The mean nearest-neighbour distance, estimated Vickers hardness and bulk modulus in this table came from MACE-MPA-0 calculations run in MACE, one for each of the 11 crystals of space group I-4m2 that contain phosphorus.

| crystal | mean nearest-neighbour distance (Å) | estimated Vickers hardness (GPa) | bulk modulus (GPa) |
|---|---|---|---|
| AlB2PN2 | 1.75 | 13.7 | 156 |
| B8Sb4AsP3 | 2.08 | 7.4 | 132 |
| Ga2InB2P5 | 2.20 | 5.6 | 87 |
| In2BAsP2 | 2.36 | 2.5 | 69 |
| Al4GaP5 | 2.38 | 6.6 | 93 |
| Al3AsP2 | 2.40 | 6.3 | 93 |
| Al3As2P | 2.43 | 5.7 | 88 |
| Ga2InAs2P | 2.48 | 4.6 | 64 |
| AlIn2P3 | 2.49 | 5.3 | 79 |
| In5AsP4 | 2.60 | 4.1 | 66 |
| In5As2P3 | 2.61 | 3.8 | 63 |

There was a rough trend: a higher bulk modulus tended to come with a higher estimated Vickers hardness. An exception we marked was In2BAsP2. Its bulk modulus of 69 GPa was higher than the 64 GPa of Ga2InAs2P, but its estimated Vickers hardness of 2.5 GPa came out lower than the 4.6 GPa of Ga2InAs2P. When we split the table, the 6 crystals that contain indium averaged a bulk modulus of 71 GPa and the rest one of 112 GPa. The highest bulk modulus in the table belonged to AlB2PN2 (156 GPa), and the lowest bulk modulus belonged to In5As2P3 (63 GPa).